The table lists the mean nearest-neighbour distance and formation energy of 18 crystals that contain platinum, calculated with r2SCAN in GPAW.

| crystal | mean nearest-neighbour distance (Å) | formation energy (eV/atom) |
|---|---|---|
| Pt2BrN (P-4m2) | 2.1772 | 0.407 |
| PtRu (WC type) | 2.7144 | 0.141 |
| Sr2PtGe3 (P6/mmm) | 2.7115 | 0.031 |
| AuPt (R-3m) | 2.8415 | 0.028 |
| AgPt3 (Cu3Au type) | 2.8129 | 0.005 |
| Cu2Pt (P-3m1) | 2.5575 | -0.110 |
| MnFeNi9Pt (Amm2) | 2.4853 | -0.117 |
| Pd3Pt2Ge2Sn3 (P3m1) | 2.6074 | -0.186 |
| PtSe2 (Pa-3) | 2.5480 | -0.210 |
| Ta6GaPt (Pm-3) | 2.6527 | -0.286 |
| Al4CuPt (Cmmm) | 2.5292 | -0.363 |
| Na2PtH6 (Fm-3m) | 1.8409 | -0.435 |
| Co2NiPtSi4 (Pm) | 2.2839 | -0.507 |
| Pt2Ir2SiGe3 (Pm) | 2.4444 | -0.536 |
| MgPt (P2_13) | 2.6562 | -0.751 |
| Rb2PtI6 (Fm-3m) | 2.9966 | -1.083 |
| YPtBi (half-Heusler) | 2.9021 | -1.186 |
| K2PtCl4 (P4/mmm) | 2.5752 | -1.588 |

In this table, the formation energy and the mean nearest-neighbour distance are not related in any clear way.